The table below lists lattice parameter a and bulk modulus for 6 crystals with the zinc-blende structure, calculated with SCAN in GPAW.

| crystal | a (Å) | bulk modulus (GPa) |
|---|---|---|
| SiC | 4.361 | 226.2 |
| SnC | 5.039 | 137.2 |
| ZnSe | 5.642 | 67.1 |
| ZnTe | 6.069 | 51.5 |
| InAs | 6.083 | 58.5 |
| InSb | 6.501 | 44.3 |

In most cases, the crystal with the higher bulk modulus has the smaller lattice parameter a. InAs goes against this: its bulk modulus is higher than that of ZnTe (58.5 GPa against 51.5 GPa), yet its lattice parameter a is larger (6.083 Å against 6.069 Å). Bulk modulus ranges from 44.3 GPa for InSb to 226.2 GPa for SiC.